We consider here 15 carbon interstitials, whose density of states near the Fermi level, defect formation energy and maximum shift of a host atom were computed with PBE in the unnamed plane-wave code and are listed in the table that follows.

```
crystal,crystal structure,defect,DOS within 0.4 eV of the Fermi level (states/eV per atom),defect formation energy (eV),max. shift of a host atom (Å)
Hf2CN,C2/m,"C interstitial, cell of 33 atoms",0.20,4.60,1.340
LiTiO2,I4_1/amd,"C interstitial, cell of 33 atoms",0.29,4.93,0.892
Zr8CN7,C2/m,"C interstitial, cell of 33 atoms",0.31,4.39,0.629
ZrTiSi4,F222,"C interstitial, cell of 37 atoms",0.32,1.70,0.285
TaSiC2,P6_3mc,"C interstitial, cell of 33 atoms",0.33,1.90,0.421
ZrSi,Pnma,"C interstitial, cell of 33 atoms",0.33,1.73,0.200
Ti2HgC2,P4mm,"C interstitial, cell of 41 atoms",0.34,1.89,0.483
Nb2CN,Imm2,"C interstitial, cell of 33 atoms",0.35,1.55,0.156
HfTa2Mo2C5,C2/m,"C interstitial, cell of 31 atoms",0.36,4.26,0.348
AlIr,P3m1,"C interstitial, −3% biaxial strain in the (0001) plane, cell of 33 atoms",0.46,1.74,0.189
TiNbGe4,Amm2,"C interstitial, cell of 31 atoms",0.51,2.58,0.233
Ta4Co2N,Fd-3m,"C interstitial, cell of 29 atoms",0.88,-0.07,0.091
Zr2Al,I4/mcm,"C interstitial, cell of 25 atoms",0.98,-0.43,0.263
Ti,hcp,"C interstitial, cell of 37 atoms",1.19,-1.73,0.054
LaY,R3m,"C interstitial, cell of 25 atoms",1.53,-0.50,0.111
```

No crystal in the table exceeds the C interstitial in LiTiO2 in defect formation energy (4.93 eV), and none falls below the C interstitial in Ti (-1.73 eV). There is a general tendency for the maximum shift of a host atom to be larger in those crystals whose defect formation energy is higher. The tendency does not hold for the C interstitial in AlIr and the C interstitial in Zr2Al. Although the defect formation energy of the C interstitial in AlIr is higher (1.74 eV as against -0.43 eV), its maximum shift of a host atom of 0.189 Å is smaller than the 0.263 Å of the C interstitial in Zr2Al. The 6 crystals that contain carbon have a mean defect formation energy of 3.10 eV, the remainder one of 1.11 eV.

Each defect is treated as neutral, with its energy referred to the pure elements as the source or sink of atoms.